Here we look at 6 single layers. The table shows their mean nearest-neighbour distance and band gap. We calculated these values with PBE, using VASP 6.6.1.

```
crystal       mean nearest-neighbour distance (Å)  band gap (eV)
NaGa3In2O6                                   1.97          0.000
Ca2FeClO3                                    2.20          0.000
Zn3BeSi4C4S4                                 1.94          0.000
TiPdMoSe6                                    2.53          0.000
GaSnSbTe4                                    3.00          0.000
Ga2Hg2Se3S                                   2.55          0.000
```

The mean nearest-neighbour distance is largest for GaSnSbTe4. Its value is 3.00 Å. The mean nearest-neighbour distance is smallest for Zn3BeSi4C4S4. Its value is 1.94 Å. The mean nearest-neighbour distance does not rise or fall in any clear way with the band gap. For these crystals, the two seem unrelated.